The values in the table come from r2SCAN calculations in VASP and give the formation energy, density and density of states near the Fermi level of 14 crystals of space group P-3m1 that contain tellurium.

\begin{tabular}{lrrr}
\hline
crystal & formation energy (eV/atom) & density (g/cm³) & DOS within 0.2 eV of the Fermi level (states/eV per atom) \\
\hline
Mg2ZnTeSe2 & -0.9371 & 5.088 & 0.05 \\
Mg2ZnTe3 & -0.7043 & 5.412 & 0.13 \\
Y2AsTe2S & -1.0532 & 5.840 & 0.80 \\
MgZn2Te3 & -0.4505 & 6.073 & 0.34 \\
In3Te2S & -0.4122 & 6.331 & 0.41 \\
Y2NbTe2S & -1.1557 & 6.372 & 0.72 \\
Zn3TeSe2 & -0.4107 & 6.555 & 0.20 \\
Zn2SnTe2Se & -0.2914 & 6.615 & 0.17 \\
Cd2SnTe2Se & -0.4180 & 6.785 & 0.15 \\
ZnCd2TeSe2 & -0.4762 & 6.862 & 0.18 \\
Bi2SbTe2S & -0.0248 & 7.725 & 0.57 \\
FePdTe2 & -0.1250 & 8.048 & 0.61 \\
Hg2SnTe2Se & -0.1570 & 8.527 & 0.27 \\
ZnHg2TeSe2 & -0.1772 & 8.816 & 0.41 \\
\hline
\end{tabular}

The formation energy and the density largely go together: a higher formation energy usually comes with a higher density. The tendency does not hold for Mg2ZnTe3 and Y2NbTe2S. With -0.7043 eV/atom against -1.1557 eV/atom, Mg2ZnTe3 has the higher formation energy, yet its density is lower: 5.412 g/cm³ against 6.372 g/cm³.